Effective hole masses calculated for crystals of space group Cm that contain sulfur

The following table gives the effective hole masses of 14 crystals of space group Cm that contain sulfur, as calculated in GPAW 26.7.0 with GLLB-SC. All calculations used structures that had been relaxed beforehand with r2SCAN+D3(BJ). No calculation was needed for the mean atomic mass, since it follows from the formula.

```
crystal	mean atomic mass (u)	hole mass (mₑ)
WMo3Se2S6	68	0.835
Ga4Se3S	68	0.389
Sb4Te2Se3S	101	0.700
W3MoTeS7	83	0.847
WMoS4	68	0.730
BiSbS3	85	1.100
HfPtSnS6	76	1.213
Bi3SbS6	94	0.873
W3SeS5	88	0.728
BiSb2AsS6	72	1.093
W4Se5S3	102	0.831
Mo2TeS3	69	1.026
WMoSeS3	76	0.811
W2TeSe2S	114	0.984
```

No consistent pattern links the effective hole mass to the mean atomic mass here. The 7 crystals that contain selenium have a mean effective hole mass of 0.754 mₑ. For the others, the mean is 0.983 mₑ. Of the crystals in the table, HfPtSnS6 has the largest effective hole mass, at 1.213 mₑ, and Ga4Se3S has the smallest, at 0.389 mₑ. Two crystals with nearly equal effective hole mass are W3MoTeS7 (0.847 mₑ) and W4Se5S3 (0.831 mₑ). Their mean atomic mass still differs clearly: 83 u for W3MoTeS7, 102 u for W4Se5S3.

The calculations do not establish that every crystal here can be made, and a few exist only on paper.